The table lists maximum atomic spin moment and maximum gap near the Fermi level for 9 point defects in crystals that contain oxygen, calculated with PBEsol in FLEUR. Geometries come from an earlier relaxation with r2SCAN.

\begin{tabular}{lrrrr}
\hline
crystal & crystal structure & defect & max. spin moment of an atom (μB) & max. gap near the Fermi level (eV) \\
\hline
KLaTi2O6 & P4/mmm & 16.7\% N & 0.538 & 0.803 \\
ZrO2 & Pca2\_1 & 25\% Ca & 0.506 & 3.309 \\
SrO & rock salt & Sr vacancy, cell of 31 atoms & 0.238 & 3.419 \\
Ba2ZrSnO6 & P4/mmm & 8.33\% N & 0.554 & 2.421 \\
Tl2O & – & 25\% N, sheet & 0.557 & 0.214 \\
Mg3ZnO4 & Cmmm & Zn vacancy, cell of 31 atoms & 0.197 & 3.607 \\
Zr3TiO8 & P-43m & 12.5\% N & 0.383 & 2.666 \\
La3ScO6 & Amm2 & 16.7\% F & 0.118 & 2.997 \\
Ba2NbGaO6 & P4/mmm & Nb vacancy, cell of 39 atoms & 0.443 & 2.344 \\
\hline
\end{tabular}

As a rule, though not without exceptions, a crystal with a larger maximum atomic spin moment has a smaller maximum gap near the Fermi level. ZrO2 with 25% Ca and Zr3TiO8 with 12.5% N run against this: ZrO2 with 25% Ca has the larger maximum atomic spin moment (0.506 μB against 0.383 μB), yet its maximum gap near the Fermi level is larger, 3.309 eV against 2.666 eV. La3ScO6 with 16.7% F and the Sr vacancy in SrO give one more exception. Although the maximum atomic spin moment of the Sr vacancy in SrO is larger (0.238 μB compared with 0.118 μB), the maximum gap near the Fermi level of the Sr vacancy in SrO is larger: 3.419 eV compared with 2.997 eV for La3ScO6 with 16.7% F.